## Table of electron affinity and mean nearest-neighbour distance for single layers

Listed below are 6 single layers with their electron affinity and mean nearest-neighbour distance. All values were computed with PBEsol+D3(BJ) using GPAW.

```
crystal,electron affinity (eV),mean nearest-neighbour distance (Å)
BiSbTeSe2,4.587,2.8625
In2NCl,4.396,2.1740
BAs,4.216,1.9422
InSe,4.181,2.6218
Ga2NCl,3.464,2.0068
Al2NCl,2.960,1.9388
```

No crystal in the table exceeds the mean nearest-neighbour distance of BiSbTeSe2, which is 2.8625 Å. None falls below that of Al2NCl, which is 1.9388 Å. The electron affinity and the mean nearest-neighbour distance broadly increase together across the table. Compare In2NCl and InSe. The electron affinity is larger for In2NCl (4.396 eV) than for InSe (4.181 eV), while the mean nearest-neighbour distance is smaller for In2NCl (2.1740 Å) than for InSe (2.6218 Å).